Table of distance to the site's neighbours, change in volume per atom and maximum gap near the Fermi level for point defects in crystals that contain silicon

Using tblite with GFN1-xTB, we computed the distance to the site's neighbours, change in volume per atom and maximum gap near the Fermi level of 12 point defects in crystals that contain silicon. The results are listed in the table.

| crystal | crystal structure | defect | mean distance to neighbours (Å) | change in volume (%) | max. gap near the Fermi level (eV) |
|---|---|---|---|---|---|
| Si3N4 | I-43d | O-doped, cell of 28 atoms | 1.8779 | 1.37 | 3.89 |
| SiC | P6_3mc | 25% B, +4.5% biaxial strain in the (0001) plane | 2.0618 | 3.46 | 0.67 |
| Si3SnC4 | P-43m | Ga-doped, cell of 32 atoms | 2.0758 | 0.17 | 2.01 |
| Si4SnC5 | R3m | Sb-doped, cell of 70 atoms | 2.1348 | 0.47 | 1.74 |
| Si5SnC6 | P3m1 | In-doped, cell of 48 atoms | 2.1695 | 0.39 | 1.86 |
| Si5GeN8 | R-3m | Sb-doped, cell of 28 atoms | 2.1744 | 3.77 | 0.22 |
| Si11Sn | Cm | P-doped, cell of 36 atoms | 2.4798 | −0.80 | 0.53 |
| SiGe | zinc blende | As-doped, cell of 32 atoms | 2.4813 | −0.99 | 0.37 |
| Si3Ge | R3m | P-doped, +4.5% biaxial strain in the (0001) plane, cell of 28 atoms | 2.5044 | −1.05 | 0.27 |
| Si5Ge3 | P-43m | Sb-doped, cell of 64 atoms | 2.6341 | 0.28 | 0.32 |
| Si3Ge2 | R-3m | Sb-doped, cell of 30 atoms | 2.6669 | 0.71 | 0.32 |
| Si5Ge6Sn | C2 | Sb-doped, cell of 48 atoms | 2.6691 | −0.03 | 0.31 |

Of all the crystals in the table, O-doped Si3N4 had the largest maximum gap near the Fermi level (3.89 eV), and Sb-doped Si5GeN8 had the smallest maximum gap near the Fermi level (0.22 eV). I found that a larger distance to the site's neighbours usually went together with a smaller maximum gap near the Fermi level. An exception to this was Sb-doped Si5Ge3: its distance to the site's neighbours (2.6341 Å) was larger than that of Sb-doped Si5GeN8 (2.1744 Å), but its maximum gap near the Fermi level (0.32 eV) was larger than that of Sb-doped Si5GeN8 (0.22 eV). For In-doped Si5SnC6 and Sb-doped Si5GeN8, the distance to the site's neighbours was nearly equal, 2.1695 Å against 2.1744 Å, yet the maximum gap near the Fermi level differed clearly, 1.86 eV against 0.22 eV.